The table below lists the shear modulus and lattice parameter a of 6 crystals of space group Fm-3m, calculated with HSE06 in the unnamed plane-wave code.

```json
[
  {"crystal": "BaMnF6", "shear modulus (GPa)": 15.59, "a (Å)": 8.7725},
  {"crystal": "CaSiF6", "shear modulus (GPa)": 28.38, "a (Å)": 7.8905},
  {"crystal": "CaMnF6", "shear modulus (GPa)": 25.42, "a (Å)": 8.1093},
  {"crystal": "MgMnF6", "shear modulus (GPa)": 42.81, "a (Å)": 7.5613},
  {"crystal": "SrMnF6", "shear modulus (GPa)": 20.14, "a (Å)": 8.4250},
  {"crystal": "Ti6AlSnC2", "shear modulus (GPa)": 88.35, "a (Å)": 8.3511}
]
```

Shear modulus and lattice parameter a run roughly against each other: the crystals with a higher shear modulus mostly have a smaller lattice parameter a. A counterexample is given by Ti6AlSnC2 and CaSiF6. Although Ti6AlSnC2 has the higher shear modulus (88.35 GPa against 28.38 GPa), a larger lattice parameter a is obtained for it (8.3511 Å against 7.8905 Å). The highest shear modulus in the table is found for Ti6AlSnC2 (88.35 GPa), and the lowest shear modulus for BaMnF6 (15.59 GPa).